Table of effective hole mass, electron affinity and mean nearest-neighbour distance for sheets that contain selenium

19 sheets that contain selenium were calculated with rev-vdW-DF2 in VASP. The table gives their effective hole mass, electron affinity and mean nearest-neighbour distance.

```
crystal             form  hole mass (mₑ)  electron affinity (eV)  mean nearest-neighbour distance (Å)
AgBiP2Se6       2 layers            1.18                     4.4                                 2.35
WSe2            5 layers            0.87                     4.1                                 2.55
Pt2SnSe4S2  single layer            0.94                     4.5                                 2.48
Ga2SeS      single layer            2.99                     4.1                                 2.39
MoSe2           3 layers            1.08                     4.3                                 2.54
GeSe            2 layers            1.44                     3.7                                 2.56
SnSe            3 layers            0.22                     3.8                                 2.76
PbBi2Se4        2 layers            1.32                     5.3                                 2.96
Sn3Se2S4        2 layers            0.37                     5.5                                 2.62
Hf2Se3S         2 layers            0.19                     5.3                                 2.61
Sn2Se3S         2 layers            0.39                     5.5                                 2.68
HfSeS       single layer            0.18                     5.3                                 2.58
ZrHf2Se6    single layer            0.17                     5.2                                 2.67
ZrHf4Se10   single layer            0.18                     5.2                                 2.67
Sn4TeSe2S   single layer            0.17                     3.7                                 2.75
Sn2SeS          2 layers            0.29                     3.8                                 2.68
Ge4Te2SeS       2 layers            0.26                     4.0                                 2.58
SnSe2           2 layers            0.33                     5.6                                 2.74
CdPSe3          2 layers            0.57                     4.7                                 2.34
```

A pair close in mean nearest-neighbour distance is Sn4TeSe2S and SnSe2 (2.75 Å, 2.74 Å). Their electron affinities are 3.7 eV and 5.6 eV. In this set, electron affinity shows no clear dependence on mean nearest-neighbour distance. The 4 crystals that contain hafnium have a mean electron affinity of 5.2 eV, the others one of 4.5 eV.